The following table holds calculated electron affinity, minimum direct gap and ionisation energy for 9 films that contain tin. The calculations used LDA and were run in VASP 6.6.1. Before these calculations, the structures were relaxed with PBEsol.

```
crystal         crystal structure             film  electron affinity (eV)  minimum direct gap (eV)  ionisation energy (eV)
GeSn(100)                    Pmma  4.3 Å, H-capped                    3.65                    1.713                   4.989
SnC(110)              zinc blende  7.1 Å, H-capped                    2.64                    2.178                   4.736
GeSn2C(100)                Pmn2_1            3.9 Å                    4.08                    0.923                   4.836
MgSnO2(010)                P2_1/m            3.5 Å                    3.33                    1.698                   5.024
GeSnTeS(11-20)                R3m            4.2 Å                    4.07                    1.204                   5.021
Li2SnO3(100)               Cmc2_1            5.0 Å                    4.09                    2.425                   6.519
PtSnS4(110)                  Imma           10.2 Å                    5.47                    0.582                   6.026
MgSnO3(11-20)                 R-3            7.9 Å                    5.76                    1.333                   7.096
GeSnO4(110)                I4_1md            6.9 Å                    6.56                    1.797                   8.356
```

The largest minimum direct gap in the table belongs to Li2SnO3(100), the smallest minimum direct gap to PtSnS4(110). Between minimum direct gap and electron affinity, the values in the table reveal no clear connection.